Calculations with PBE in VASP 6.6.1 were carried out for 17 silicon vacancies in crystals that contain germanium, and the resulting maximum shift of a host atom, defect formation energy and outward shift of the neighbours are tabulated below.

| crystal | crystal structure | defect | max. shift of a host atom (Å) | defect formation energy (eV) | mean outward shift of neighbours (Å) |
|---|---|---|---|---|---|
| Si3Ge3N8 | P-6 | Si vacancy, cell of 27 atoms | 0.25 | 11.16 | 0.1 |
| Ni6SiGe | P4/mmm | Si vacancy, cell of 31 atoms | 0.08 | 3.63 | 0.0 |
| MoSiGe | I4mm | Si vacancy, cell of 26 atoms | 0.19 | 2.23 | 0.0 |
| SiGeSn | P3m1 | Si vacancy (next to 3 Ge and 1 Sn), cell of 23 atoms | 0.54 | 1.58 | 0.0 |
| Ta3Si4Ge2 | C2 | Si vacancy (next to 5 Si and 5 Ta), cell of 26 atoms | 0.12 | 2.09 | 0.0 |
| W4Si7Ge | Amm2 | Si vacancy (site 1 of 5), cell of 23 atoms | 0.18 | 2.29 | 0.0 |
| Mg4SiGe | R-3m | Si vacancy, +1.6% biaxial strain in the (0001) plane, cell of 23 atoms | 0.09 | 1.92 | 0.0 |
| Pt4SiGe | C2/m | Si vacancy, cell of 23 atoms | 0.06 | 3.05 | 0.0 |
| Ti3Co3Si2Ge | P-62m | Si vacancy, cell of 26 atoms | 0.22 | 3.45 | -0.1 |
| Si2GeSn | P-4m2 | Si vacancy, +2.4% biaxial strain in the (001) plane, cell of 31 atoms | 0.38 | 1.76 | -0.2 |
| Si7Ge3 | R3m | Si vacancy (site 1 of 7), cell of 29 atoms | 0.40 | 3.42 | -0.2 |
| Si13Ge | R3m | Si vacancy (site 2 of 13), cell of 41 atoms | 0.56 | 3.47 | -0.3 |
| Si3Ge | R3 | Si vacancy (site 3 of 5), cell of 23 atoms | 0.38 | 3.44 | -0.3 |
| Si4Ge3Sn | R3m | Si vacancy (site 3 of 4), cell of 31 atoms | 0.33 | 1.09 | -0.3 |
| Si14GeSn | Amm2 | Si vacancy (site 1 of 7), cell of 31 atoms | 1.25 | 2.48 | -0.3 |
| Si3Ge2SnN8 | Pm | Si vacancy (site 1 of 3), cell of 27 atoms | 1.64 | 6.83 | -0.4 |
| Si4GeC3 | P-43m | Si vacancy, cell of 31 atoms | 1.73 | 1.35 | -0.4 |

At one end of the range lies the Si vacancy in Si4GeC3, whose maximum shift of a host atom of 1.73 Å is the largest in the table. At the other end lies the Si vacancy in Pt4SiGe, with 0.06 Å. A tendency can be seen in the table: where the outward shift of the neighbours is larger, the maximum shift of a host atom is usually smaller.

The trend does not hold for the Si vacancy in Si3Ge3N8 and the Si vacancy in Ni6SiGe: although the Si vacancy in Si3Ge3N8 has the larger outward shift of the neighbours of the two (0.1 Å against 0.0 Å), its maximum shift of a host atom of 0.25 Å is larger than the 0.08 Å of the Si vacancy in Ni6SiGe. The same is observed for the Si vacancy in SiGeSn relative to the Si vacancy in Ti3Co3Si2Ge: with 0.0 Å against -0.1 Å, the outward shift of the neighbours of the Si vacancy in SiGeSn is larger, and yet its maximum shift of a host atom is larger, at 0.54 Å compared with 0.22 Å. All defects are taken as neutral. Their energies refer to atoms exchanged with the pure elements.